**Longitudinal speed of sound and lattice parameter a in crystals with the cubic perovskite structure, calculated values**

For 16 crystals with the cubic perovskite structure, the table gives the longitudinal speed of sound and lattice parameter a as calculated with PET-MAD-S 1.6 using UPET.

| crystal | longitudinal speed of sound (km/s) | a (Å) |
|---|---|---|
| CsPbI3 | 2.3 | 6.347 |
| CsPbBr3 | 2.6 | 5.937 |
| TlHgCl3 | 3.0 | 5.251 |
| CsPbF3 | 3.3 | 4.830 |
| KTaSe3 | 4.6 | 5.081 |
| BaLiH3 | 4.9 | 3.988 |
| MoPbO3 | 5.5 | 3.989 |
| LiSrH3 | 5.8 | 3.801 |
| BaMoO3 | 6.4 | 4.040 |
| SrHfO3 | 6.4 | 4.116 |
| BaNbO3 | 6.6 | 4.102 |
| SrMoO3 | 6.7 | 3.970 |
| BaZrO3 | 6.8 | 4.202 |
| SrZrO3 | 7.3 | 4.143 |
| CaMoO3 | 7.3 | 3.927 |
| SrTiO3 | 8.0 | 3.906 |

Of the crystals listed, SrTiO3 has the highest longitudinal speed of sound, at 8.0 km/s, and CsPbI3 the lowest, at 2.3 km/s. As a rule, the longitudinal speed of sound is lower where the lattice parameter a is larger, with some exceptions.

SrZrO3 runs against this: its lattice parameter a is larger than that of LiSrH3 (4.143 Å against 3.801 Å), yet its longitudinal speed of sound is higher (7.3 km/s against 5.8 km/s). The 3 crystals that contain caesium have a mean longitudinal speed of sound of 2.7 km/s. The others average 6.1 km/s.